The density of states near the Fermi level and maximum shift of a host atom shown here were obtained from PBEsol calculations in VASP 6.6.1 for 7 aluminium vacancies.

| crystal | crystal structure | defect | DOS within 0.4 eV of the Fermi level (states/eV per atom) | max. shift of a host atom (Å) |
|---|---|---|---|---|
| AlGa3PN3 | P3m1 | Al vacancy, cell of 31 atoms | 0.091 | 0.444 |
| Al3Pt2 | P-3m1 | Al vacancy (11-fold site), cell of 29 atoms | 0.264 | 0.167 |
| Mg3AlPt2 | Fd-3m | Al vacancy, cell of 23 atoms | 0.390 | 0.111 |
| AlNi | CsCl type | Al vacancy, cell of 31 atoms | 0.467 | 0.030 |
| EuAl9CoPd | P-6m2 | Al vacancy (2-fold site), cell of 23 atoms | 0.528 | 0.191 |
| Ti4Nb3Al9 | P4/mmm | Al vacancy (next to 8 Al and 4 Ti), cell of 31 atoms | 0.656 | 0.060 |
| TiAl | WC type | Al vacancy, cell of 35 atoms | 1.099 | 0.018 |

When the crystals were compared, those with a larger maximum shift of a host atom mostly had a lower density of states near the Fermi level. An exception to this was the Al vacancy in EuAl9CoPd: its maximum shift of a host atom (0.191 Å) was larger than that of the Al vacancy in Mg3AlPt2 (0.111 Å), but its density of states near the Fermi level (0.528 states/eV per atom) was higher than that of the Al vacancy in Mg3AlPt2 (0.390 states/eV per atom).